### Ionisation energy and band gap results for films that contain oxygen

Calculations with PBEsol in GPAW 26.7.0 were carried out for 14 films that contain oxygen. The table lists the resulting ionisation energy and band gap. Before these calculations, all structures were relaxed with LDA.

```
crystal	crystal structure	film	ionisation energy (eV)	band gap (eV)
GeO2(101)	rutile	4.8 Å	8.1	3.53
ZrTiO4(100)	I-4m2	3.9 Å	7.2	3.55
TiO2(001)	P4_2/mnm	5.8 Å	6.8	2.81
Si2N2O(010)	Cmc2_1	8.2 Å	6.3	3.20
Li2HfO3(100)	C2/m	14.0 Å	6.0	4.00
LiGaO2(11-20)	R-3m	5.8 Å	5.9	2.63
Mg2ZnO3(10-10)	P-3m1	5.1 Å	5.9	1.94
ZrHfO4(110)	I4_1/a	7.1 Å	5.7	3.48
Ta2O5(010)	Cmmm	12.9 Å	5.6	0.70
ZnCdO2(11-20)	R3m	5.0 Å	5.6	1.07
HfO2(001)	rutile	8.0 Å	5.2	3.24
GaCuO2(10-10)	P6_3/mmc	12.7 Å	5.0	0.83
YBiTeO2(100)	I4mm	7.8 Å	4.0	1.29
SrO(110)	rock salt	5.4 Å	2.9	1.12
```

In most cases, the crystals with the higher ionisation energy also showed the larger band gap. Against the tendency, Mg2ZnO3(10-10) shows a higher ionisation energy than HfO2(001) (5.9 eV vs. 5.2 eV), while its band gap is smaller (1.94 eV vs. 3.24 eV).